The following table gives calculated surface energy and ionisation energy for 8 films with (100) faces. The calculations used PBEsol and were carried out with VASP 6.6.1.

| crystal | crystal structure | film | surface energy (J/m²) | ionisation energy (eV) |
|---|---|---|---|---|
| BaLiGaP2(100) | I-4m2 | 7.9 Å | 0.770 | 3.8 |
| HfO2(100) | P4_2/nmc | 7.1 Å | 1.180 | 5.8 |
| ZnTl2GeSe4(100) | I-42m | 11.9 Å | 0.195 | 5.5 |
| MgZn2Te2Se(100) | Imm2 | 8.5 Å | 0.321 | 5.5 |
| TiSiO4(100) | Cmmm | 9.4 Å | 0.935 | 7.5 |
| Al2InAs3(100) | I-4m2 | 4.1 Å | 0.597 | 5.3 |
| KIO3(100) | P2_1/m | 8.3 Å | 0.269 | 6.3 |
| Mg3TeSeS(100) | Imm2 | 6.4 Å | 0.489 | 5.4 |

The values of the surface energy and of the ionisation energy appear unrelated across these crystals. For the 3 crystals that contain oxygen, the ionisation energy averages 6.5 eV. The other crystals average 5.1 eV.